Crystals that contain tantalum and their calculated maximum zone-centre phonon frequency without LO shift, density, effective electron mass and mean nearest-neighbour distance

All values of maximum zone-centre phonon frequency without LO shift, density, effective electron mass and mean nearest-neighbour distance in the table refer to 9 crystals that contain tantalum and were computed with the unnamed plane-wave code at the PBEsol level.

| crystal | max. phonon at Γ, no LO shift (cm⁻¹) | density (g/cm³) | electron mass (mₑ) | mean nearest-neighbour distance (Å) |
|---|---|---|---|---|
| YTaO4 (P2_1) | 782.3 | 7.889 | 1.39 | 2.033 |
| LuTaO4 (Pnc2) | 820.5 | 9.420 | 1.30 | 1.956 |
| LiTaCu2S4 (P-42m) | 430.8 | 4.146 | 1.06 | 2.331 |
| LaTaO4 (P-4m2) | 649.0 | 8.638 | 0.81 | 2.156 |
| Li3TaO4 (Pmn2_1) | 833.0 | 4.952 | 0.67 | 1.893 |
| LiTaTeO6 (Imma) | 911.8 | 5.093 | 0.63 | 1.998 |
| TaAl2SbO8 (Cm) | 945.2 | 5.672 | 0.56 | 1.862 |
| TaNbH2O6 (R-3) | 1247.2 | 6.958 | 0.53 | 1.562 |
| ScTaPb2O6 (Pmm2) | 740.9 | 9.028 | 0.32 | 2.045 |

In general, a larger mean nearest-neighbour distance goes along with a lower maximum zone-centre phonon frequency without LO shift in this set. For LiTaTeO6 and LuTaO4 the tendency does not hold. With 1.998 Å, the mean nearest-neighbour distance of LiTaTeO6 is larger than the 1.956 Å of LuTaO4, yet its maximum zone-centre phonon frequency without LO shift, 911.8 cm⁻¹, is higher than 820.5 cm⁻¹. Of all entries, LiTaCu2S4 shows the largest mean nearest-neighbour distance, 2.331 Å, and TaNbH2O6 the smallest, 1.562 Å.